Listed below are the calculated effective hole mass, effective electron mass, mean nearest-neighbour distance and minimum direct gap of 11 crystals of three elements. The calculations were done with MS1 in VASP 6.6.1.

```
crystal   structure  hole mass (mₑ)  electron mass (mₑ)  mean nearest-neighbour distance (Å)  minimum direct gap (eV)
SrAg2Te2      P-3m1             0.2               0.117                               2.9427                    1.098
SrAg2Se2      P-3m1             0.3               0.125                               2.8043                    0.866
SrAg2S2       P-3m1             0.5               0.197                               2.7210                    1.235
LaAlSe3        R-3c             0.4               0.736                               2.6330                    0.992
MgCdS2         P3m1             0.6               0.227                               2.4838                    2.520
MgZn3Se4       P3m1             0.4               0.139                               2.4736                    1.928
Al2GeSe       I-42d             0.6               0.347                               2.4681                    1.824
Ba3Ga2O6     I4/mmm             1.2               0.346                               2.1631                    1.784
TiZnN2        I-42d             1.0               0.731                               1.9596                    2.826
MgGeN2        I-42d             0.6               0.242                               1.9200                    3.071
BeGeN2        I-42d             0.5               0.377                               1.7914                    3.812
```

The mean nearest-neighbour distance is largest for SrAg2Te2 (2.9427 Å) and smallest for BeGeN2 (1.7914 Å). In most cases, a larger mean nearest-neighbour distance goes together with a smaller minimum direct gap.

MgCdS2 is an exception to this trend: its mean nearest-neighbour distance is larger than that of Ba3Ga2O6 (2.4838 Å against 2.1631 Å), yet its minimum direct gap is larger (2.520 eV against 1.784 eV). The series SrAg2S2 2.7210 Å, SrAg2Se2 2.8043 Å, SrAg2Te2 2.9427 Å differs in a single element, taken from successive rows of one group, and the mean nearest-neighbour distance grows steadily along it.